### Table of distance to the site's neighbours and change in volume per atom: carbon-doped crystals

This table holds calculated distance to the site's neighbours and change in volume per atom for 18 carbon-doped crystals. The method was PBEsol, and the program was the unnamed code.

```
crystal    crystal structure                                                              defect  mean distance to neighbours (Å)  change in volume (%)
Li5NCl2                 R-3m                                           C-doped, cell of 32 atoms                            2.127                 2.061
VO2                 P4_2/mnm                                           C-doped, cell of 24 atoms                            1.885                 1.127
Sc6InN7                 C2/m                                           C-doped, cell of 28 atoms                            2.261                 0.789
ScInN2                  C2/m                                           C-doped, cell of 32 atoms                            2.291                 0.659
GaN                    I-4m2  C-doped, −2.4% biaxial strain in the (001) plane, cell of 32 atoms                            1.940                 0.599
Sc2AlN3               P4/mmm                                           C-doped, cell of 48 atoms                            2.175                 0.502
Al2In2PN3                 Cm                                           C-doped, cell of 32 atoms                            1.955                 0.446
Zn3N2                   Ia-3                                           C-doped, cell of 40 atoms                            2.067                 0.243
WB4                     Immm  C-doped, +1.5% biaxial strain in the (001) plane, cell of 40 atoms                            1.888                −0.297
Ta3B4                   Immm                                           C-doped, cell of 35 atoms                            1.824                −0.457
MgPt5P                P4/mmm                                           C-doped, cell of 28 atoms                            2.400                −1.044
ZnS                   P6_3mc                                           C-doped, cell of 32 atoms                            2.161                −1.583
Al4AsP3                 Amm2                                           C-doped, cell of 48 atoms                            1.997                −2.266
Ga5InAs6                  Pm                                           C-doped, cell of 48 atoms                            2.034                −2.596
Ge                  P6_3/mmc                                           C-doped, cell of 48 atoms                            2.078                −2.624
Ga2AsP                Pmn2_1                                           C-doped, cell of 32 atoms                            2.015                −3.173
InAs             zinc blende                                           C-doped, cell of 32 atoms                            2.209                −3.527
Ga7InAs8                  Cm                                           C-doped, cell of 32 atoms                            2.067                −3.877
```

Across these crystals, change in volume per atom and distance to the site's neighbours appear unrelated. The 5 crystals that contain arsenic have a mean change in volume per atom of −3.088 %, the others one of 0.032 %.